The band gaps of crystals that contain selenium

In this example, VASP 6.6.1 and PBEsol0 were used to calculate the band gaps for 10 crystals that contain selenium, and the results are collected in the table below. These calculations start from structures that had already been relaxed with PBE+D3(BJ). Keep in mind that the mean atomic mass needs no calculation of this kind, since the formula already fixes it.

```
crystal           mean atomic mass (u)  band gap (eV)
Al2SeS (P-6m2)                      41          2.637
Al4SeS3 (P3m1)                      35          2.592
Al4Te2SeS (P3m1)                    59          2.245
Al2TeSe (R3m)                       65          2.188
WSe2 (P6_3/mmc)                    114          2.006
Mo2TeSe3 (P3m1)                     93          1.675
Sn4Se3S5 (P3m1)                     73          1.590
In4TeSe2S (P3m1)                    97          1.522
HfSeS (P-3m1)                       97          1.429
Sb4Te3Se3 (Pm)                     111          1.294
```

A quick scan shows that the band gap ranges from 1.294 eV for Sb4Te3Se3 up to 2.637 eV for Al2SeS. Next, compare mean atomic mass and band gap. In this table, a higher mean atomic mass usually goes along with a smaller band gap. Looking closely, WSe2 and In4TeSe2S do not fit the pattern. The mean atomic mass is 114 u for WSe2 and 97 u for In4TeSe2S, while the band gap is 2.006 eV for WSe2 and 1.522 eV for In4TeSe2S, so the band gap of WSe2 is larger.